### Crystals of space group Cm that contain sulfur: band gaps

The table lists 6 crystals of space group Cm that contain sulfur together with their band gaps, as calculated with LDA in Quantum ESPRESSO 7.5. Before these calculations, we relaxed all structures with PBE. Unlike the other columns, the mean atomic mass comes straight from the formula rather than from the calculations.

```
crystal      mean atomic mass (u)  band gap (eV)
Zn3Be3Se2S4                    42           2.61
Ge5Te3SeS                      86           0.53
ZnCd2Te2S                      96           0.36
Cd4Se3S                        90           0.31
Cd12TeSe9S2                    94           0.30
Cd12Te2Se9S                    98           0.22
```

On the whole, the mean atomic mass goes down as the band gap goes up, although some crystals may not fit the trend. Compare ZnCd2Te2S with Cd4Se3S. The band gap is larger for ZnCd2Te2S (0.36 eV against 0.31 eV), but the mean atomic mass of ZnCd2Te2S is higher (96 u against 90 u). Of the crystals in the table, Zn3Be3Se2S4 has the largest band gap, at 2.61 eV, and Cd12Te2Se9S the smallest, at 0.22 eV.